Calculations with PBE, carried out in VASP 6.6.1, give the formation energy, maximum atomic spin moment and mean nearest-neighbour distance of the 11 crystals that contain silver listed below.

\begin{tabular}{lrrr}
\hline
crystal & formation energy (eV/atom) & max. spin moment of an atom (μB) & mean nearest-neighbour distance (Å) \\
\hline
CuAgPtIr (P3m1) & 0.15 & 0.30 & 2.72 \\
Ta4Al3Co8Ag (I4/mmm) & -0.25 & 0.65 & 2.52 \\
CoNi3Ag2Sn2 (Pm) & 0.05 & 1.38 & 2.64 \\
CoAg2Sb (Heusler) & 0.46 & 1.43 & 2.86 \\
Co3CuAg2 (P3m1) & 0.26 & 1.74 & 2.56 \\
Co5Ag6Au (P3m1) & 0.25 & 1.88 & 2.64 \\
CoAgRu2 (P6/mmm) & 1.13 & 2.17 & 2.51 \\
FeAg (R-3m) & 0.40 & 2.86 & 2.75 \\
ZrCrAgTe4 (P2/m) & -0.41 & 3.04 & 2.83 \\
MnAg7As4 (P-42m) & 0.12 & 3.20 & 2.57 \\
MnNi4Ag3 (I4/mmm) & 0.21 & 3.68 & 2.66 \\
\hline
\end{tabular}

Here, maximum atomic spin moment and formation energy vary without any clear connection between them. CoAgRu2 has the highest formation energy in the table, 1.13 eV/atom, and ZrCrAgTe4 the lowest formation energy, −0.41 eV/atom.